# The distance to the site's neighbours and change in volume per atom of point defects in crystals that contain germanium

This table covers 8 point defects in crystals that contain germanium. Its columns show the distance to the site's neighbours and change in volume per atom. Each value is the result of a calculation with PET-OMat-S, done in UPET.

```json
[
  {"crystal": "GeSn", "crystal structure": "Pm", "defect": "12.5% P", "mean distance to neighbours (Å)": 2.5863, "change in volume (%)": -0.50},
  {"crystal": "Ge2TeSe", "crystal structure": "P3m1", "defect": "In-doped, cell of 36 atoms", "mean distance to neighbours (Å)": 3.0553, "change in volume (%)": 0.30},
  {"crystal": "Co4SiGe", "crystal structure": "Pmc2_1", "defect": "12.5% Fe", "mean distance to neighbours (Å)": 2.5618, "change in volume (%)": 0.61},
  {"crystal": "GeSnO4", "crystal structure": "I-4m2", "defect": "In-doped, cell of 30 atoms", "mean distance to neighbours (Å)": 2.1386, "change in volume (%)": 0.98},
  {"crystal": "Si3GeSn2N8", "crystal structure": "Pm", "defect": "6.25% C", "mean distance to neighbours (Å)": 1.9431, "change in volume (%)": 1.08},
  {"crystal": "Si7GeC6", "crystal structure": "Cm", "defect": "7.14% Al", "mean distance to neighbours (Å)": 2.0322, "change in volume (%)": 1.13},
  {"crystal": "Si6GeC5", "crystal structure": "Pmm2", "defect": "10% B", "mean distance to neighbours (Å)": 1.9801, "change in volume (%)": 1.96},
  {"crystal": "CaTiGeO5", "crystal structure": "C2/c", "defect": "P-doped, cell of 32 atoms", "mean distance to neighbours (Å)": 2.1916, "change in volume (%)": 4.16}
]
```

Crystals with a larger distance to the site's neighbours mostly have a smaller change in volume per atom. The rule is not strict, though. P-doped CaTiGeO5 and Si3GeSn2N8 with 6.25% C go against the trend. The distance to the site's neighbours is 2.1916 Å for P-doped CaTiGeO5 and 1.9431 Å for Si3GeSn2N8 with 6.25% C. But the change in volume per atom is 4.16 % for P-doped CaTiGeO5 and 1.08 % for Si3GeSn2N8 with 6.25% C, so it is larger for P-doped CaTiGeO5. In-doped Ge2TeSe has the largest distance to the site's neighbours in the table, at 3.0553 Å. Si3GeSn2N8 with 6.25% C has the smallest, at 1.9431 Å. Group the crystals by whether they contain silicon. The 4 that do have a mean distance to the site's neighbours of 2.1293 Å. The others have 2.4929 Å.